## Crystals of space group P4/mmm compared by volume per atom, degree of spin polarisation near the Fermi level and density of states near the Fermi level

VASP calculations at the PBE level gave the volume per atom, degree of spin polarisation near the Fermi level and density of states near the Fermi level of 12 crystals of space group P4/mmm shown in the table.

| crystal | volume per atom (Å³) | degree of spin polarisation (%) | DOS within 0.2 eV of the Fermi level (states/eV per atom) |
|---|---|---|---|
| SmY2ClO4 | 17.6 | 100.00 | 0.60 |
| Mn3Zn2Tl | 15.9 | 41.26 | 0.68 |
| PrMn2Ge2C | 14.4 | 59.00 | 1.60 |
| FePtIr6 | 14.3 | 21.36 | 1.23 |
| Ti2Nb2Co5Ni | 13.2 | 13.76 | 1.08 |
| Mn6Hg2CN | 13.1 | 40.07 | 0.66 |
| Sr2NiOsO6 | 12.3 | 28.99 | 0.56 |
| AlCo2Ir | 12.3 | 1.71 | 0.93 |
| CaFeO2 | 12.0 | 63.20 | 0.46 |
| Pr2VCrO6 | 11.6 | 95.83 | 1.83 |
| Mg2Mn6CN | 11.5 | 30.35 | 0.98 |
| Mn2FeSiC | 10.4 | 42.21 | 0.81 |

The degree of spin polarisation near the Fermi level is highest for SmY2ClO4 (100.00 %) and lowest for AlCo2Ir (1.71 %). No clear relation between the degree of spin polarisation near the Fermi level and the density of states near the Fermi level can be seen in this table. The 4 crystals that contain oxygen have a mean degree of spin polarisation near the Fermi level of 72.00 %. For the others, the mean is 31.21 %.